The table gives the maximum shift of a host atom and outward shift of the neighbours calculated for 8 point defects in crystals that contain nitrogen. The calculations were performed with VASP at the r2SCAN level.

\begin{tabular}{lrrrr}
\hline
crystal & crystal structure & defect & max. shift of a host atom (Å) & mean outward shift of neighbours (Å) \\
\hline
Ga5In3N8 & P3m1 & Ga vacancy (site 1 of 5), cell of 47 atoms & 0.352 & 0.32 \\
SrZrN2 & R-3m & Sr vacancy, cell of 51 atoms & 0.153 & 0.12 \\
Nb2CN & Imma & N-on-C antisite (site 2 of 2), cell of 32 atoms & 0.085 & 0.08 \\
Zr5CN4 & C2/m & N vacancy (site 2 of 2), cell of 29 atoms & 0.086 & 0.07 \\
ZrSi3GeSnN8 & R3m & Ge-on-Si antisite, cell of 28 atoms & 0.077 & 0.06 \\
Nb7MoN8 & Pmm2 & Nb vacancy (site 2 of 5), cell of 31 atoms & 0.075 & 0.04 \\
Ti2NbCN2 & Amm2 & Nb vacancy (next to 2 C and 4 N), cell of 23 atoms & 0.152 & 0.04 \\
Hf4CN3 & R-3m & N vacancy (site 1 of 2), cell of 31 atoms & 0.038 & 0.03 \\
\hline
\end{tabular}

A larger outward shift of the neighbours is generally accompanied by a larger maximum shift of a host atom, although the trend is not strict. This tendency does not hold for the N-on-C antisite in Nb2CN and the Nb vacancy in Ti2NbCN2. Although the N-on-C antisite in Nb2CN has the larger outward shift of the neighbours of the two (0.08 Å against 0.04 Å), its maximum shift of a host atom, 0.085 Å, is smaller than that of the Nb vacancy in Ti2NbCN2, 0.152 Å. Of all entries, the Ga vacancy in Ga5In3N8 shows the largest maximum shift of a host atom (0.352 Å) and the N vacancy in Hf4CN3 the smallest (0.038 Å).